# Crystals that contain zinc: mean nearest-neighbour distance and band gap

We calculated the mean nearest-neighbour distance and band gap of 19 crystals that contain zinc. The method was PBE+D3(BJ), and the program was SIESTA. The mean atomic mass is given for reference. It is obtained from the formula, not from the calculations.

```
crystal     structure  mean nearest-neighbour distance (Å)  band gap (eV)  mean atomic mass (u)
Cu2ZnSnS4         I-4                                2.317            0.2                 54.93
MgZnS10          C2/m                                2.170            0.7                 34.19
ZnCd3Se4        P-43m                                2.527            0.9                 89.81
Zn4S3O           P3m1                                2.207            1.0                 46.71
ZnCdSe2         P-4m2                                2.504            1.0                 83.93
ZnO          P4_2/mnm                                1.958            1.0                 40.69
MgZnCd2Te4        I-4                                2.723            1.3                103.11
MgZn3O4         P-43m                                1.982            1.4                 35.56
Zn2SeS           P3m1                                2.378            1.7                 60.45
MgZnO2         Pmn2_1                                1.963            1.8                 30.42
MgZnO2           Ima2                                1.962            1.9                 30.42
MgZnO2          P-4m2                                1.985            2.0                 30.42
ZnCdP2S6           C2                                2.178            2.0                 43.21
MgZnO2          I-42d                                1.962            2.1                 30.42
MgZnO2         Pmc2_1                                1.979            2.1                 30.42
ZnS              P3m1                                2.344            2.4                 48.72
MgZnGe2O6          R3                                1.926            2.6                 33.09
Mg7ZnO8          P2/m                                2.112            3.8                 22.72
ZnCO3            R-3c                                1.468            3.8                 25.08
```

- In this table, the band gap mostly falls as the mean atomic mass rises. A few crystals may depart from this.
- Zn2SeS and MgZnS10 run against this trend. Zn2SeS has the higher mean atomic mass (60.45 u against 34.19 u). Yet its band gap is larger, at 1.7 eV against 0.7 eV.
- ZnS and MgZnO2 (Pmn2_1) form another exception. The mean atomic mass of ZnS (48.72 u) is higher than that of MgZnO2 (Pmn2_1) (30.42 u). The band gap of ZnS (2.4 eV) is, however, larger than that of MgZnO2 (Pmn2_1) (1.8 eV).
- 11 crystals in the table contain oxygen. Their mean band gap is 2.1 eV. The remaining crystals average 1.3 eV.

A known tendency of PBE+D3(BJ) is to give band gaps that are smaller than measured values.